### Calculated formation energy, density and volume per atom of crystals that contain arsenic

For 8 crystals that contain arsenic, the formation energy, density and volume per atom were calculated with PET-OMat-S using UPET 0.3.1. The results are collected in the following table. The mean atomic mass is not a product of the calculations. It is fixed by the chemical formula.

| crystal | structure | formation energy (eV/atom) | mean atomic mass (u) | density (g/cm³) | volume per atom (Å³) |
|---|---|---|---|---|---|
| Al4AsN3 | P-43m | -0.84 | 28.11 | 3.5 | 13.31 |
| Al3As8P3 | P-6 | 0.10 | 55.23 | 3.5 | 26.17 |
| Mg2CdAs2 | P-4m2 | -0.36 | 62.17 | 4.7 | 22.12 |
| ZrNi4As2 | P4_2/mnm | -0.55 | 67.98 | 8.4 | 13.40 |
| Nb3AsP2 | C2 | -0.87 | 69.26 | 6.9 | 16.74 |
| In8AsP7 | R3 | -0.11 | 75.64 | 5.1 | 24.47 |
| NiOs3Sb3As5 | Pm | -0.10 | 114.11 | 10.0 | 18.95 |
| Cd2Pt10AsP | I4/mmm | -0.29 | 162.97 | 16.5 | 16.44 |

Al3As8P3 shows the largest volume per atom, 26.17 Å³, whereas Al4AsN3 shows the smallest, 13.31 Å³. In most cases, a crystal with a higher formation energy also has a larger volume per atom. The tendency does not hold for ZrNi4As2 and Nb3AsP2. Although the formation energy of ZrNi4As2 is higher (-0.55 eV/atom, compared with -0.87 eV/atom), its volume per atom of 13.40 Å³ is smaller than the 16.74 Å³ of Nb3AsP2.